For 7 crystals that contain hydrogen, the mean nearest-neighbour distance, reflectance at 589 nm and band gap given below were calculated with HSE06 using VASP 6.6.1.

| crystal | structure | mean nearest-neighbour distance (Å) | reflectance at 589 nm (%) | band gap (eV) |
|---|---|---|---|---|
| Ca4H3F5 | P-43m | 2.36 | 4.8 | 6.35 |
| CaHF | P4/nmm | 2.36 | 5.8 | 3.82 |
| CaHF | P-43m | 2.36 | 5.8 | 5.03 |
| CaHF | half-Heusler | 2.36 | 5.3 | 6.18 |
| CaHF | P4_222 | 2.36 | 5.8 | 4.64 |
| Ca4H7F | P-43m | 2.35 | 9.0 | 2.17 |
| CaH2 | fluorite | 2.35 | 9.4 | 1.11 |

Among these crystals, Ca4H3F5 has the lowest reflectance at 589 nm, 4.8 %, while that of CaH2 is highest, 9.4 %. Crystals with a larger band gap mostly have a lower reflectance at 589 nm.